Listed below are the electron affinity, ionisation energy and band gap of 19 films that contain aluminium. The numbers come from calculations with PBE0@PBE as the method and GPAW 26.7.0 as the code. The geometries come from a prior relaxation with PBEsol, a method other than the one used for the properties.

| crystal | crystal structure | film | electron affinity (eV) | ionisation energy (eV) | band gap (eV) |
|---|---|---|---|---|---|
| Al4N3F3(100) | C2 | 12.2 Å | 2.46 | 6.1 | 3.65 |
| Al3In2As5(100) | Imm2 | 4.1 Å | 3.11 | 6.2 | 3.08 |
| YAlN2(11-20) | P3m1 | 8.6 Å | 1.48 | 5.0 | 3.54 |
| Al2Ga5In3N10(11-20) | – | 8 Å, Al at the surface | 3.88 | 6.7 | 2.85 |
| AlN(001) | rock salt | 8.1 Å | 0.92 | 6.0 | 5.12 |
| TaAlO4(001) | C2/m | 6.2 Å | 1.51 | 8.5 | 6.97 |
| AlGaIn2As3P(010) | Cm | 6.2 Å | 4.22 | 5.8 | 1.63 |
| InAlN2(11-20) | P3m1 | 6.6 Å | 3.70 | 6.6 | 2.87 |
| LiAlO2(11-20) | R-3m | 5.6 Å | 1.74 | 7.6 | 5.88 |
| Li4TaAlO6(010) | Amm2 | 15.5 Å | 0.89 | 6.8 | 5.88 |
| AlHO2(010) | Pnma | 4.3 Å | 3.84 | 10.3 | 6.49 |
| Al2In2As3P(010) | Cm | 6.2 Å | 4.31 | 5.9 | 1.62 |
| AlInAsP(010) | Pm | 18.4 Å | 3.68 | 5.9 | 2.25 |
| AlNO4(100) | P2_1 | 11.6 Å | 3.85 | 8.5 | 4.67 |
| AlAs(11-20) | wurtzite | 4.0 Å | 3.10 | 6.5 | 3.43 |
| Ga3AlN4(11-20) | P3m1 | 7.9 Å | 3.08 | 7.0 | 3.93 |
| AlIn2Sb3(11-20) | P3m1 | 9.1 Å | 3.40 | 5.3 | 1.91 |
| AlGaB2N4(11-20) | P3m1 | 4.3 Å | 2.64 | 6.2 | 3.58 |
| Al3AsP2(010) | Imm2 | 11.8 Å | 3.96 | 6.3 | 2.35 |

As a rule, where the ionisation energy is higher, the band gap is larger too. Al2Ga5In3N10(11-20) and AlN(001) go against this tendency: Al2Ga5In3N10(11-20) has the higher ionisation energy (6.7 eV against 6.0 eV), yet its band gap is smaller, 2.85 eV against 5.12 eV. The tendency is broken by InAlN2(11-20) and Al4N3F3(100) as well. Here the higher ionisation energy belongs to InAlN2(11-20), 6.6 eV as opposed to 6.1 eV, whereas the band gap is smaller for InAlN2(11-20) (2.87 eV) than for Al4N3F3(100) (3.65 eV). If only the 5 crystals that contain oxygen are taken, the mean band gap is 5.98 eV. For the crystals that remain it is 2.99 eV.